## Formation energy, mean nearest-neighbour distance and Young's modulus of crystals that contain rhodium

We ran SevenNet-0 calculations in SevenNet on 13 crystals that contain rhodium, and what you see in the table are the resulting formation energy, mean nearest-neighbour distance and Young's modulus.

<table>
<tr><th>crystal</th><th>structure</th><th>formation energy (eV/atom)</th><th>mean nearest-neighbour distance (Å)</th><th>Young's modulus (GPa)</th></tr>
<tr><td>CrFeRh2</td><td>I4/mmm</td><td>-0.0816</td><td>2.5284</td><td>114.00</td></tr>
<tr><td>Co2RhMo</td><td>P3m1</td><td>0.0565</td><td>2.5469</td><td>107.81</td></tr>
<tr><td>NiCuRh</td><td>P3m1</td><td>0.0488</td><td>2.5448</td><td>171.72</td></tr>
<tr><td>TaRhRu2</td><td>P4/mmm</td><td>-0.3343</td><td>2.7536</td><td>114.90</td></tr>
<tr><td>NiCu2Rh2</td><td>Immm</td><td>0.0482</td><td>2.4610</td><td>151.85</td></tr>
<tr><td>Ni3Rh</td><td>Cu3Au type</td><td>0.0639</td><td>2.5554</td><td>211.84</td></tr>
<tr><td>RhIr2Mo</td><td>P3m1</td><td>-0.1409</td><td>2.7289</td><td>160.39</td></tr>
<tr><td>NaLi2Lu3Rh3Sb3</td><td>Imm2</td><td>-0.6711</td><td>2.8333</td><td>51.37</td></tr>
<tr><td>TaCo2Rh</td><td>P4/mmm</td><td>-0.3165</td><td>2.6343</td><td>149.72</td></tr>
<tr><td>Co7Rh3Ru2</td><td>P321</td><td>0.1003</td><td>2.5253</td><td>139.64</td></tr>
<tr><td>LiYRhSb</td><td>F-43m</td><td>-0.7886</td><td>2.8883</td><td>61.88</td></tr>
<tr><td>ThAlRh</td><td>P-62m</td><td>-0.9444</td><td>2.8189</td><td>48.46</td></tr>
<tr><td>Co2NiRh3</td><td>R32</td><td>0.0836</td><td>2.5717</td><td>168.57</td></tr>
</table>

Now compare Young's modulus with formation energy: crystals with a higher Young's modulus mostly have a higher formation energy too. Not every crystal fits, though. NiCuRh has a Young's modulus of 171.72 GPa against 139.64 GPa for Co7Rh3Ru2, but its formation energy, at 0.0488 eV/atom, is lower than the 0.1003 eV/atom of Co7Rh3Ru2. Take the 4 crystals that contain nickel. Their mean Young's modulus is 176.00 GPa. For the remaining crystals it's 105.35 GPa. For Young's modulus, the two ends are Ni3Rh at 211.84 GPa and ThAlRh at 48.46 GPa.